### Table of volume per atom and density, crystals that contain zirconium

Set: 9 crystals that contain zirconium. Quantities: volume per atom and density. Source: MACE-MPA-0 calculations in MACE. The mean atomic mass is not a calculated result. It follows from the formula.

```
crystal,mean atomic mass (u),volume per atom (Å³),density (g/cm³)
ZrHfTi2Pb4O12 (Imm2),69.3,14.52,7.93
ZrSi (Cmcm),59.7,17.58,5.64
Zr6AlCoSb (P-6),83.9,20.63,6.75
ZrFe6SiGe5 (P-6m2),62.9,13.58,7.69
ScZrCu2 (P4/mmm),65.8,17.38,6.29
Sc2ZrAs2Se2 (Pmmm),69.8,22.62,5.13
ZrHfTiNbO8 (Pm),44.9,11.33,6.58
Sr3Zr2HfO9 (P-3m1),51.2,14.58,5.83
Sr2ZrHfO6 (P4/mcc),54.1,14.18,6.33
```

A larger volume per atom usually goes with a higher mean atomic mass in this table. ZrSi goes against this. Its volume per atom is larger than that of ZrHfTi2Pb4O12 (17.58 Å³ against 14.52 Å³). Yet its mean atomic mass is lower (59.7 u against 69.3 u). One more exception concerns Sr3Zr2HfO9 and ZrFe6SiGe5. The volume per atom is 14.58 Å³ for Sr3Zr2HfO9 and 13.58 Å³ for ZrFe6SiGe5, so it is larger for Sr3Zr2HfO9. The mean atomic mass is 51.2 u for Sr3Zr2HfO9 and 62.9 u for ZrFe6SiGe5. So Sr3Zr2HfO9 has the lower mean atomic mass here as well.